The table lists the change in volume per atom and distance to the site's neighbours of 8 point defects in crystals that contain fluorine. All values were calculated with PBEsol in GPAW.

| crystal | crystal structure | defect | change in volume (%) | mean distance to neighbours (Å) |
|---|---|---|---|---|
| BaSr3F8 | C2/m | 11.1% Sc | -2.41 | 2.3419 |
| HfTeF2 | P4/mmm | V-doped, cell of 32 atoms | -1.62 | 2.0237 |
| CdF2 | I4/mmm | 6.25% O, −1.2% biaxial strain in the (001) plane | 0.22 | 2.2845 |
| Cs2TiF6 | P-3m1 | 8.33% O | 0.96 | 1.9081 |
| KMnF3 | cubic perovskite | Cs-doped, cell of 40 atoms | 0.98 | 3.0431 |
| Cs2GeF6 | Fm-3m | Sn-doped, cell of 36 atoms | 1.43 | 1.9800 |
| NaF | rock salt | Ag-doped, cell of 32 atoms | 1.54 | 2.4117 |
| Sr3AlO4F | I4/mcm | Ge-doped, cell of 36 atoms | 1.75 | 1.9059 |

In this table, the change in volume per atom does not follow the distance to the site's neighbours in any clear way.